Work function and net spin moment per atom of films that contain cobalt: calculated values

Using VASP with PBE, I calculated the work function and net spin moment per atom of 15 films that contain cobalt, and these are the values. The calculations start from structures previously relaxed with PBEsol.

| crystal | crystal structure | film | work function (eV) | net moment per atom (μB) |
|---|---|---|---|---|
| Fe2Co5(100) | C2/m | 12.2 Å | 4.41 | 1.9 |
| FeCoNi(010) | Imm2 | 8.8 Å | 4.64 | 1.7 |
| Co3Ge2(11-20) | P-6m2 | 5.8 Å | 4.78 | 0.5 |
| Co3Ag(100) | Pmmn | 8.2 Å | 4.83 | 1.3 |
| CoCu2(100) | C2/m | 12.2 Å | 4.91 | 0.5 |
| Co3Mo(111) | Cu3Au type | 4.1 Å | 4.95 | 0.5 |
| CoSn(10-10) | P6/mmm | 10.5 Å | 4.25 | 0.1 |
| FeCo3(001) | – | 14 Å, Fe at the surface | 4.72 | 1.9 |
| CoCu(001) | P2/m | 22.3 Å | 4.88 | 0.8 |
| Co3Rh(001) | – | 14 Å, Rh at the surface | 5.04 | 1.3 |
| CoNiRh2(001) | – | 8 Å, Ni at the surface | 4.82 | 1.0 |
| FeCo(110) | CsCl type | 4.0 Å | 4.76 | 2.2 |
| AlCo(10-10) | R-3m | 6.2 Å | 4.28 | 0.3 |
| FeCo2Ni2(100) | – | 11 Å, Co at the surface | 4.62 | 1.5 |
| CoRh4(311) | – | 11 Å, Co at the surface | 4.49 | 0.5 |

- The net spin moment per atom ranges from 0.1 μB for CoSn(10-10) to 2.2 μB for FeCo(110).
- Knowing the net spin moment per atom of a crystal here says little about its work function.
- For the 5 crystals that contain iron, the net spin moment per atom averages 1.8 μB, while the others average 0.7 μB.